Band gap and formation energy for a set of crystals of space group P1

Values: band gap and formation energy of 7 crystals of space group P1, obtained from PBE calculations run in GPAW. The mean atomic mass follows directly from the formula.

| crystal | band gap (eV) | mean atomic mass (u) | formation energy (eV/atom) |
|---|---|---|---|
| Si16GeC3 | 0.00 | 27.90 | 0.15 |
| Si16Ge3C | 0.35 | 33.96 | 0.07 |
| Co2Ni2SiGe3 | 0.00 | 60.15 | -0.33 |
| Co2Ni2Si3Ge | 0.00 | 49.02 | -0.45 |
| Al3Ga5Te2Se2S4 | 1.20 | 60.68 | -0.55 |
| Nb8As7P | 0.00 | 81.17 | -0.74 |
| Nb8As5P3 | 0.00 | 75.67 | -0.82 |

Of all entries, Si16GeC3 has the highest formation energy, at 0.15 eV/atom, while Nb8As5P3 has the lowest, at -0.82 eV/atom. Crystals with a higher formation energy mostly have a lower mean atomic mass. The trend fails for Co2Ni2SiGe3 against Co2Ni2Si3Ge. With the higher formation energy (-0.33 eV/atom against -0.45 eV/atom), Co2Ni2SiGe3 has the higher mean atomic mass (60.15 u against 49.02 u).